# A table of crystals that contain titanium: density and density of states near the Fermi level

Using r2SCAN+D3(BJ) in the unnamed code, we calculated the density and density of states near the Fermi level of 16 crystals that contain titanium, and the results are collected in the table below. The mean atomic mass is given by the formula of each crystal, not by the calculations. Calculations of this type do not settle whether every crystal listed here can be made, and some of them are purely hypothetical.

| crystal | structure | mean atomic mass (u) | density (g/cm³) | DOS within 0.2 eV of the Fermi level (states/eV per atom) |
|---|---|---|---|---|
| TiAlCu2 | Heusler | 50.5 | 6.4 | 0.4 |
| HfTiGe | R3m | 99.7 | 8.5 | 0.5 |
| Ti2In | P6_3/mmc | 70.2 | 6.5 | 1.2 |
| Ti3TaSi4 | Pmmm | 54.6 | 6.3 | 0.5 |
| La3Ti3Al2C2 | P4mm | 63.8 | 5.4 | 0.7 |
| TiNb2N3 | Immm | 45.9 | 7.5 | 0.4 |
| TiAlRu2 | P4/mmm | 69.2 | 8.4 | 0.6 |
| TiNbS4 | P-6m2 | 44.8 | 3.8 | 0.5 |
| TiCu | P4/nmm | 55.7 | 6.7 | 0.6 |
| HfTi3Si4 | Pmmm | 54.3 | 6.1 | 0.5 |
| Hf2TiTaN2 | Amm2 | 102.3 | 12.2 | 0.4 |
| Ti2Al | P6_3/mmc | 40.9 | 4.2 | 1.0 |
| TiV2C2 | R-3m | 34.8 | 5.5 | 0.3 |
| Y3Ti3Al2C2 | P4mm | 48.8 | 4.4 | 0.7 |
| TiSe2 | R3m | 68.6 | 5.2 | 0.5 |
| Ti3VSi4 | Pmmm | 38.4 | 4.7 | 0.6 |

- A higher density tends to go with a higher mean atomic mass in this table.
- The trend is not without exceptions. The density of TiNb2N3 is higher than that of TiSe2, 7.5 g/cm³ compared with 5.2 g/cm³, but the mean atomic mass of TiNb2N3 is lower: 45.9 u against 68.6 u.
- Heavier atoms do not guarantee a denser crystal. TiSe2 has them, yet its volume per atom, 22.0 Å³, is enough larger than that of TiNb2N3, 10.2 Å³, to leave it the less dense of the two.
- Another pair that goes against the trend is TiAlCu2 and La3Ti3Al2C2. Although TiAlCu2 has a higher density (6.4 g/cm³, against 5.4 g/cm³ for La3Ti3Al2C2), its mean atomic mass is lower: 50.5 u as opposed to 63.8 u.
- Although its atoms are heavier, La3Ti3Al2C2 is less dense than TiAlCu2. This comes down entirely to space: each atom in La3Ti3Al2C2 occupies 19.8 Å³, compared with 13.1 Å³ in TiAlCu2.
- Hf2TiTaN2 has the highest density in the table, 12.2 g/cm³, and TiNbS4 the lowest density, 3.8 g/cm³.